For 10 crystals that contain lanthanum, the table gives the minimum direct gap, formation energy, mean nearest-neighbour distance and effective electron mass. These are calculated values, obtained with PBEsol in the unnamed code.

| crystal | structure | minimum direct gap (eV) | formation energy (eV/atom) | mean nearest-neighbour distance (Å) | electron mass (mₑ) |
|---|---|---|---|---|---|
| La2ScInO6 | R-3 | 4.40 | -3.06 | 2.1353 | 2.79 |
| LaLu3O6 | P3m1 | 3.99 | -3.48 | 2.2561 | 1.57 |
| LaScAl2O6 | R32 | 3.85 | -3.28 | 1.9577 | 2.04 |
| Na2La2Zr3O10 | I4/mmm | 3.28 | -3.10 | 2.1018 | 1.02 |
| LaAl2BiO6 | P4_2/mcm | 2.95 | -2.77 | 2.0159 | 0.46 |
| LaTaO4 | P-4m2 | 2.55 | -2.98 | 2.1555 | 0.81 |
| LaCuO2 | P6_3/mmc | 2.40 | -2.32 | 1.9475 | 0.86 |
| LaLuIn2O6 | I-42m | 2.19 | -2.35 | 2.1565 | 0.31 |
| LaSc2BiO6 | R32 | 1.86 | -2.97 | 2.1274 | 0.48 |
| LaTa2AgO7 | I-4m2 | 1.19 | -2.67 | 2.0305 | 0.50 |

- Crystals with a larger effective electron mass mostly have a larger minimum direct gap as well, though the trend is not strict.
- One exception is LaCuO2, with an effective electron mass of 0.86 mₑ and a minimum direct gap of 2.40 eV, compared with LaAl2BiO6, with an effective electron mass of 0.46 mₑ and a minimum direct gap of 2.95 eV. Its effective electron mass is larger, but its minimum direct gap is smaller.
- LaTa2AgO7 and LaLuIn2O6 also go against the tendency. The effective electron mass of LaTa2AgO7 is larger (0.50 mₑ against 0.31 mₑ), but its minimum direct gap (1.19 eV) is smaller than that of LaLuIn2O6 (2.19 eV).
- Crystals that contain scandium, 3 in this table, average 1.77 mₑ in effective electron mass, while the others average 0.79 mₑ.